**On the gap between filled and empty levels and maximum atomic spin moment of point defects in crystals that contain oxygen**

The 8 point defects in crystals that contain oxygen in the following table are characterised by their gap between filled and empty levels and maximum atomic spin moment, each value being the result of a calculation with SCAN in GPAW. All structures had first been relaxed with PBE, and the present calculations were carried out on these relaxed structures.

| crystal | crystal structure | defect | gap between filled and empty levels (eV) | max. spin moment of an atom (μB) |
|---|---|---|---|---|
| TiSiO4 | Pmn2_1 | 12.5% As | 0.00 | 0.299 |
| Sr2Ta2O7 | Fd-3m | Sr vacancy, cell of 43 atoms | 0.00 | 0.383 |
| Li4H3BrO3 | P2_1/m | 12.5% Co | 0.68 | 1.718 |
| Si3GeO8 | C2 | Li interstitial, cell of 25 atoms | 0.71 | 0.226 |
| HfGeO4 | Cmmm | 12.5% N | 0.36 | 0.303 |
| Ta2O5 | Cmmm | 20% F | 0.00 | 0.583 |
| Al3InO6 | R3 | 16.7% N | 1.37 | 0.295 |
| SiGe3O8 | P2 | F interstitial, cell of 25 atoms | 1.76 | 0.430 |

Of the crystals listed, Li4H3BrO3 with 12.5% Co has the largest maximum atomic spin moment, 1.718 μB, and the Li interstitial in Si3GeO8 the smallest, at 0.226 μB. As far as this set of crystals is concerned, the gap between filled and empty levels gives no clear indication of the maximum atomic spin moment.